The table that follows reports the longitudinal speed of sound, density and shear modulus of 6 crystals of space group C2, each calculated with LDA in CP2K 2026.2.

```json
[
  {"crystal": "BPS2O2", "longitudinal speed of sound (km/s)": 6.752, "density (g/cm³)": 2.66, "shear modulus (GPa)": 47.5},
  {"crystal": "Cd2Sn2AsP3", "longitudinal speed of sound (km/s)": 4.549, "density (g/cm³)": 5.23, "shear modulus (GPa)": 31.9},
  {"crystal": "Cd2AsP3", "longitudinal speed of sound (km/s)": 4.314, "density (g/cm³)": 4.95, "shear modulus (GPa)": 28.1},
  {"crystal": "Cd2As3P", "longitudinal speed of sound (km/s)": 3.814, "density (g/cm³)": 5.70, "shear modulus (GPa)": 24.1},
  {"crystal": "Al2GaAg3Se6", "longitudinal speed of sound (km/s)": 4.152, "density (g/cm³)": 5.40, "shear modulus (GPa)": 19.7},
  {"crystal": "Sn2CO6", "longitudinal speed of sound (km/s)": 3.798, "density (g/cm³)": 5.42, "shear modulus (GPa)": 18.7}
]
```

As a rule, though not without exceptions, a higher shear modulus goes along with a higher longitudinal speed of sound in this set. An exception is Cd2As3P: its shear modulus is higher than that of Al2GaAg3Se6 (24.1 GPa against 19.7 GPa), yet its longitudinal speed of sound is lower (3.814 km/s against 4.152 km/s).